**Point defects in crystals that contain silver: calculated change in volume per atom and distance to the site's neighbours**

The table below lists the change in volume per atom and distance to the site's neighbours of 17 point defects in crystals that contain silver, as calculated with PET-OMat-S in UPET.

```
crystal     crystal structure                                                             defect  change in volume (%)  mean distance to neighbours (Å)
AlAgTe2                    Pm                                         Pt-doped, cell of 32 atoms                -1.117                             2.64
Zn2GaAgSe4              I-42m                                         Sn-doped, cell of 32 atoms                 2.047                             2.65
Ag2PbO2                  C2/c                                                             25% Mg                 5.770                             2.04
Li2AgSb                  Cmcm                                         Te-doped, cell of 32 atoms                 0.551                             3.06
MgZnAg6                P4/mmm                                         Al-doped, cell of 32 atoms                -0.635                             2.90
ZnAg2SnS4               I-42m                                         Pb-doped, cell of 32 atoms                 0.837                             2.58
SrAgBiSe3              P2_1/m                                         Sb-doped, cell of 24 atoms                -0.669                             2.94
Ag3SbS3                   R3c                                         Sn-doped, cell of 42 atoms                -0.658                             2.59
AlAgS2                  I-42d                                         Sb-doped, cell of 32 atoms                 2.477                             2.65
ZnAgPt2                  Pmmm  Mg-doped, +1% biaxial strain in the (100) plane, cell of 32 atoms                -0.113                             2.82
NaTa2AgS6                C2/m                                          W-doped, cell of 30 atoms                -0.741                             2.54
ZnAg2SiTe4                I-4                                                             20% Sb                 2.023                             2.92
AgCl                     R-3m  Zn-doped, −3% biaxial strain in the (111) plane, cell of 32 atoms                 0.543                             2.51
InAg                  WC type                                         Cu-doped, cell of 36 atoms                -0.945                             3.11
LiAg                     R-3m                                         In-doped, cell of 32 atoms                 1.560                             2.91
Al6Ag                     R-3                                         Cd-doped, cell of 28 atoms                 1.056                             2.93
InAgPCl                    Cm                  25% Mg, +4.5% biaxial strain in the (10-10) plane                -2.587                             2.53
```

Sorting the table by distance to the site's neighbours does not bring the change in volume per atom into any recognisable order.